**Table of mean nearest-neighbour distance, surface energy, density of states near the Fermi level and band gap for films that contain gallium**

The following table gives mean nearest-neighbour distance, surface energy, density of states near the Fermi level and band gap for 8 films that contain gallium. The values were obtained with LDA, as implemented in GPAW 26.7.0.

| crystal | crystal structure | film | mean nearest-neighbour distance (Å) | surface energy (J/m²) | DOS within 0.2 eV of the Fermi level (states/eV per atom) | band gap (eV) |
|---|---|---|---|---|---|---|
| YTi2Ga4(101) | I4/mmm | 4.2 Å | 2.5931 | 1.7 | 1.637 | 0.00 |
| TiNbGa2(110) | Pmmm | 11.4 Å | 2.7139 | 1.9 | 0.898 | 0.00 |
| MnGaSn(100) | P4/nmm | 6.1 Å | 2.5210 | 1.3 | 0.775 | 0.00 |
| Ga2Cu(001) | P4/mmm | 11.5 Å | 2.5601 | 1.2 | 0.392 | 0.00 |
| NaZn2Ga2(100) | I4/mmm | 7.9 Å | 2.5844 | 0.8 | 0.490 | 0.00 |
| ZnGaNiBi(11-20) | P3m1 | 8.1 Å | 2.4168 | 0.9 | 0.496 | 0.00 |
| GaInSb2(11-20) | R3m | 6.6 Å | 2.6628 | 0.6 | 0.087 | 0.00 |
| LaGa3Pd(100) | I-4m2 | 6.3 Å | 2.6044 | 1.3 | 0.600 | 0.00 |

TiNbGa2(110) shows the highest surface energy in the table, 1.9 J/m², while GaInSb2(11-20) shows the lowest, 0.6 J/m². As a tendency, the density of states near the Fermi level is higher for the crystals with a higher surface energy. TiNbGa2(110) and YTi2Ga4(101) run against this tendency. The surface energy is 1.9 J/m² for TiNbGa2(110) and 1.7 J/m² for YTi2Ga4(101), but the density of states near the Fermi level of TiNbGa2(110), 0.898 states/eV per atom, is lower than that of YTi2Ga4(101), 1.637 states/eV per atom.